**Table of mean nearest-neighbour distance and surface energy for films that contain nickel**

For 11 films that contain nickel, we calculated the mean nearest-neighbour distance and surface energy with EAM, using LAMMPS, and gathered the results in the table.

| crystal | crystal structure | film | mean nearest-neighbour distance (Å) | surface energy (J/m²) |
|---|---|---|---|---|
| Ni3Au2(10-11) | R-3m | 4.7 Å | 2.4795 | 1.38 |
| Al3Ni(010) | C2/m | 4.2 Å | 2.6057 | 1.43 |
| Fe2CoNi(110) | P4/mmm | 3.6 Å | 2.4781 | 1.79 |
| FeNi2(110) | I4/mmm | 3.6 Å | 2.4846 | 1.79 |
| NiPd(100) | Pmmn | 5.4 Å | 2.5233 | 1.81 |
| CoNiPd(100) | I4mm | 6.6 Å | 2.4971 | 1.94 |
| Co2NiPd(11-20) | R-3m | 5.1 Å | 2.4666 | 1.95 |
| TaNi3(100) | Pmmn | 8.5 Å | 2.4808 | 2.09 |
| NiCu2Pt(010) | C2/m | 5.3 Å | 2.4894 | 2.36 |
| NiPt(110) | P4/mmm | 5.8 Å | 2.5520 | 2.48 |
| NiCu2(100) | C2/m | 3.8 Å | 2.4503 | 2.48 |

No crystal in the table exceeds the mean nearest-neighbour distance of Al3Ni(010), at 2.6057 Å, and none falls below that of NiCu2(100), at 2.4503 Å. Knowing the surface energy of a crystal here tells you little about its mean nearest-neighbour distance.